Volume per atom and density of states near the Fermi level computed for a set of crystals of space group Amm2

We ran PBE calculations in CP2K on 8 crystals of space group Amm2 and collected their volume per atom and density of states near the Fermi level in the table below.

```
crystal     volume per atom (Å³)  DOS within 0.2 eV of the Fermi level (states/eV per atom)
Ga4Bi3As                   31.18                                                      0.124
In4Ag3                     22.75                                                      0.368
Sc2ZrHf5N2                 18.65                                                      0.626
Ta2Nb3C5                   11.55                                                      0.820
TiTaSi4                    14.73                                                      0.449
TaMoSi2Ge2                 15.09                                                      0.292
Zn2TeSe                    23.80                                                      0.246
VWSi3Ge                    13.74                                                      0.338
```

The highest density of states near the Fermi level belongs to Ta2Nb3C5, with 0.820 states/eV per atom, and the lowest density of states near the Fermi level to Ga4Bi3As, with 0.124 states/eV per atom. Where the density of states near the Fermi level is higher, the volume per atom is usually smaller. For Sc2ZrHf5N2 and VWSi3Ge the rule breaks down. The density of states near the Fermi level is 0.626 states/eV per atom for Sc2ZrHf5N2 and 0.338 states/eV per atom for VWSi3Ge, while the volume per atom is 18.65 Å³ for Sc2ZrHf5N2 and 13.74 Å³ for VWSi3Ge, so the volume per atom of Sc2ZrHf5N2 is larger.